Elemental crystals: basal-plane product of resistivity and mean free path and c-axis Drude plasma energy

We calculated basal-plane product of resistivity and mean free path and c-axis Drude plasma energy for 10 elemental crystals. The method was PW91. The program was VASP. The results are listed below.

```
crystal  structure  basal-plane product of resistivity and mean free path (×10⁻¹⁶ Ω m²)  c-axis Drude plasma energy (eV)
Si        I4_1/amd                                                                  6.4                           10.622
Sn        I4_1/amd                                                                  7.9                            8.188
Al        I4_1/amd                                                                  5.2                           13.120
Ti             hcp                                                                 12.7                            3.917
Be             hcp                                                                 17.2                            4.796
Hf             hcp                                                                 15.2                            4.292
Zr             hcp                                                                 15.9                            4.267
Sc             hcp                                                                 13.9                            4.954
Li             hcp                                                                  9.9                            6.677
Mg             hcp                                                                  9.9                            8.195
```

The basal-plane product of resistivity and mean free path ranges from 5.2 ×10⁻¹⁶ Ω m² for Al to 17.2 ×10⁻¹⁶ Ω m² for Be. A higher c-axis Drude plasma energy tends to go with a smaller basal-plane product of resistivity and mean free path. Compare Be with Ti. The c-axis Drude plasma energy of Be, 4.796 eV, is higher than the 3.917 eV of Ti. The basal-plane product of resistivity and mean free path of Be, 17.2 ×10⁻¹⁶ Ω m², is larger than the 12.7 ×10⁻¹⁶ Ω m² of Ti. This goes against the tendency.